# Sheets that contain selenium: energy above the bulk, layer spacing, band gap and mean nearest-neighbour distance

This table holds calculated values of the energy above the bulk, layer spacing, band gap and mean nearest-neighbour distance for 11 sheets that contain selenium. The calculations were done in GPAW at the PBE+D3(BJ) level.

```
crystal          form  energy above the bulk (J/m²)  layer spacing (Å)  band gap (eV)  mean nearest-neighbour distance (Å)
InSb3Te3Se3  2 layers                           0.4              9.643           0.18                                 2.85
Y2Se3        3 layers                           0.3              9.483           1.71                                 2.79
TaTeSe       2 layers                           0.6              6.540           0.00                                 2.66
Hf2TeSeS2    2 layers                           0.4              6.176           0.00                                 2.62
PdPtTe2Se2   2 layers                           1.0              4.974           0.00                                 2.59
Ti3SnSe8     2 layers                           0.5              5.953           0.00                                 2.57
PtSn2Se4S2   2 layers                           0.4              5.750           0.74                                 2.55
MoSe2        3 layers                           0.6              6.348           0.91                                 2.53
AlAuSe2      4 layers                           0.4              5.427           0.42                                 2.45
Mo3SeS5      2 layers                           0.6              6.087           1.11                                 2.41
NbSeO        2 layers                           0.5              5.657           0.00                                 2.26
```

There is a general tendency for the layer spacing to be larger in crystals whose mean nearest-neighbour distance is larger. Not every pair follows this. Although PdPtTe2Se2 has a larger mean nearest-neighbour distance than Mo3SeS5 (2.59 Å against 2.41 Å), its layer spacing is smaller (4.974 Å against 6.087 Å). The largest mean nearest-neighbour distance in the table belongs to InSb3Te3Se3 (2.85 Å). The smallest mean nearest-neighbour distance belongs to NbSeO (2.26 Å).